# Nickel vacancies: maximum shift of a host atom and outward shift of the neighbours

We calculate the maximum shift of a host atom and outward shift of the neighbours of 12 nickel vacancies. We use EAM and run the calculations in LAMMPS. The table below shows the results.

\begin{tabular}{lrrrr}
\hline
crystal & crystal structure & defect & max. shift of a host atom (Å) & mean outward shift of neighbours (Å) \\
\hline
ZrNi5 & F-43m & Ni vacancy (16-fold site), cell of 23 atoms & 0.008 & 0.00 \\
FeNi3 & I4/mmm & Ni vacancy (site 1 of 2), cell of 31 atoms & 0.021 & -0.02 \\
CoNiCu & I4mm & Ni vacancy, cell of 26 atoms & 0.036 & -0.02 \\
FeNi & P4/mmm & Ni vacancy, cell of 31 atoms & 0.044 & -0.03 \\
NiCu & P4/nmm & Ni vacancy, cell of 31 atoms & 0.045 & -0.03 \\
Fe2Ni & I4/mmm & Ni vacancy, −0.5\% biaxial strain in the (001) plane, cell of 26 atoms & 0.045 & -0.02 \\
Fe3Ni & Fm-3m & Ni vacancy, cell of 31 atoms & 0.055 & -0.06 \\
Al4Ni & I4/m & Ni vacancy, cell of 29 atoms & 0.061 & 0.02 \\
Al2Ni & CdI2 type & Ni vacancy, cell of 26 atoms & 0.067 & -0.06 \\
Fe4Co3Ni & Im-3m & Ni vacancy, cell of 31 atoms & 0.070 & -0.07 \\
ZrNi2 & cubic Laves & Ni vacancy, cell of 23 atoms & 0.098 & -0.09 \\
TiNi & P2\_1/m & Ni vacancy, −1.5\% biaxial strain in the (010) plane, cell of 23 atoms & 0.439 & -0.04 \\
\hline
\end{tabular}

The Ni vacancy in Al4Ni has the largest outward shift of the neighbours in the table, at 0.02 Å. The Ni vacancy in ZrNi2 has the smallest, at -0.09 Å. Crystals with a larger maximum shift of a host atom mostly have a smaller outward shift of the neighbours. An exception is the Ni vacancy in Al4Ni against the Ni vacancy in FeNi: the Ni vacancy in Al4Ni has the larger maximum shift of a host atom of the two (0.061 Å against 0.044 Å), yet its outward shift of the neighbours of 0.02 Å is larger than that of the Ni vacancy in FeNi (-0.03 Å).